## Computed maximum atomic spin moments of crystals of the Cu3Au type

We calculate the maximum atomic spin moments of 15 crystals of the Cu3Au type with LDA (VWN), using FLEUR, and collect the results in the table below. We first relax all structures with PBEsol and then run the calculations on them. Unlike the other columns, the mean atomic mass results from the formula alone.

```
crystal  mean atomic mass (u)  max. spin moment of an atom (μB)
MnAl3                   33.97                               1.9
Fe3Si                   48.91                               1.9
MnNi3                   57.75                               2.9
FeNi3                   57.98                               2.8
FeCo3                   58.16                               2.4
Fe3Ge                   60.04                               2.1
Fe3Sn                   71.56                               2.2
Fe3W                    87.84                               0.4
Fe3Pt                   90.65                               2.4
Ni3Pt                   92.79                               0.6
TiAg3                   92.87                               1.2
FePd3                   93.78                               3.2
GdSn3                  128.34                               6.8
MnPt3                  160.04                               3.6
NiPt3                  160.98                               0.7
```

GdSn3 has the largest maximum atomic spin moment in the table (6.8 μB), and Fe3W has the smallest maximum atomic spin moment (0.4 μB). For these crystals, knowing the mean atomic mass tells us little about the maximum atomic spin moment. The maximum atomic spin moment rises steadily through the series Fe3Si 1.9 μB, Fe3Ge 2.1 μB, Fe3Sn 2.2 μB, in which one element descends its group.